Set out below are the density, formation energy and density of states near the Fermi level of 11 crystals that contain titanium. Every value was calculated with GPAW 26.7.0, using revPBE.

```
crystal    structure  density (g/cm³)  formation energy (eV/atom)  DOS within 0.2 eV of the Fermi level (states/eV per atom)
TiTaCu2      Heusler             9.76                      0.0913                                                        1.2
TiCu2Ag        F-43m             7.84                      0.0681                                                        0.9
TiTaMo2       P4/mmm            10.51                     -0.0935                                                        1.3
TiTaMo2      Heusler            10.53                     -0.1032                                                        1.3
Ti3Sn     Cu3Au type             5.91                     -0.2499                                                        1.4
Ti4Cu3Ir      P4/mmm             7.95                     -0.2676                                                        1.2
TiMoC           P3m1             6.75                     -0.4912                                                        0.6
TiWC            P3m1            10.57                     -0.4935                                                        0.3
TiNbC           P3m1             6.15                     -0.5937                                                        1.0
TiTaC           P3m1             9.72                     -0.6285                                                        1.0
HfTiB2        Pmc2_1             8.53                     -0.7519                                                        0.5
```

- Of the crystals in the table, TiWC has the highest density, at 10.57 g/cm³, and Ti3Sn the lowest, at 5.91 g/cm³.
- The formation energy does not appear to follow the density in any consistent way here.
- Although the density of TiTaCu2, 9.76 g/cm³, is close to that of TiTaC, 9.72 g/cm³, their formation energies differ markedly, at 0.0913 eV/atom and -0.6285 eV/atom.